Computed volume per atom, c-axis Drude plasma energy and Poisson's ratio: crystals that contain niobium

Below are volume per atom, c-axis Drude plasma energy and Poisson's ratio of 16 crystals that contain niobium, all computed with r2SCAN using the unnamed code.

\begin{tabular}{lrrrr}
\hline
crystal & structure & volume per atom (Å³) & c-axis Drude plasma energy (eV) & Poisson's ratio \\
\hline
Nb3W & P4/mmm & 17.4 & 8.050 & 0.421 \\
TaNb & P4/mmm & 18.0 & 7.279 & 0.403 \\
Nb2CuRu & I4/mmm & 15.2 & 5.379 & 0.399 \\
Nb2CuRu & P4/mmm & 15.4 & 3.193 & 0.391 \\
NbMoSi & P3m1 & 16.6 & 5.845 & 0.373 \\
Nb2Si & CdI2 type & 17.7 & 4.393 & 0.366 \\
NbMo & P4/nmm & 16.7 & 7.690 & 0.338 \\
NbMo2 & I4/mmm & 16.4 & 6.738 & 0.313 \\
NbIrRu2 & P4/mmm & 14.6 & 7.457 & 0.278 \\
HfNbN & P4/nmm & 14.1 & 4.266 & 0.270 \\
NbW2C3 & P-6m2 & 10.8 & 2.005 & 0.243 \\
TaNbN2 & P-3m1 & 10.8 & 4.098 & 0.234 \\
TaNb2C3 & P-3m1 & 11.2 & 7.061 & 0.220 \\
TiNb2C3 & P-3m1 & 10.9 & 6.257 & 0.212 \\
Ti2NbC2N & I4mm & 10.3 & 5.210 & 0.209 \\
HfNbC2 & P4/mmm & 11.8 & 6.679 & 0.196 \\
\hline
\end{tabular}

Nb3W shows the highest Poisson's ratio here (0.421), while HfNbC2 shows the lowest (0.196). Crystals whose volume per atom is larger tend to have a higher Poisson's ratio as well.

This does not hold for NbMo and Nb2CuRu (I4/mmm). Although NbMo has the larger volume per atom (16.7 Å³ against 15.2 Å³), its Poisson's ratio of 0.338 is lower than the 0.399 of Nb2CuRu (I4/mmm). Compared with NbW2C3, HfNbC2 too has a larger volume per atom (11.8 Å³ to 10.8 Å³) and yet a lower Poisson's ratio (0.196 to 0.243). Averaged over the 5 crystals that contain carbon, the Poisson's ratio is 0.216. For the rest it is 0.344.